# Maximum atomic spin moment, formation energy and volume per atom of crystals of space group P-6m2

Listed below are 17 crystals of space group P-6m2, each with its maximum atomic spin moment, formation energy and volume per atom, all calculated with rev-vdW-DF2 as implemented in VASP. Calculations of this kind do not establish whether all of these crystals can be made, and some of them exist only on paper.

```
crystal,max. spin moment of an atom (μB),formation energy (eV/atom),volume per atom (Å³)
NbVSe4,0.84,-0.7917,20.530
VCoN2Cl2,2.35,-0.3456,15.164
VReSe2S2,0.70,-0.5634,18.853
VWMo2S8,0.65,-1.0227,17.680
VNiBr2N2,1.17,-0.1756,16.343
RuAsBr,2.47,0.0907,20.519
TiReMo2S8,0.47,-0.9419,18.050
MnWP2Br2,4.31,-0.3244,23.442
CrPI,3.57,-0.0902,24.092
ZrVSe4,0.97,-0.9064,22.611
V2WMoS8,0.65,-1.0233,17.478
V2WMoO8,0.52,-2.1660,11.003
V2WMoSe8,0.83,-0.6671,20.302
VMoTe2Se2,0.81,-0.4540,22.665
Mn2PBr,4.03,0.1434,21.142
VMnBr2N2,4.19,-0.3477,17.206
FeSbSe4,1.94,-0.0446,22.289
```

In general, the formation energy increases with the maximum atomic spin moment, although the correspondence is not strict. One departure concerns VMnBr2N2 and FeSbSe4. With a maximum atomic spin moment of 4.19 μB, VMnBr2N2 exceeds FeSbSe4 (1.94 μB), while its formation energy, at −0.3477 eV/atom, is lower than that of FeSbSe4, at −0.0446 eV/atom. Separating out the 3 crystals that contain manganese gives a mean maximum atomic spin moment of 4.18 μB for this group and 1.28 μB for the others.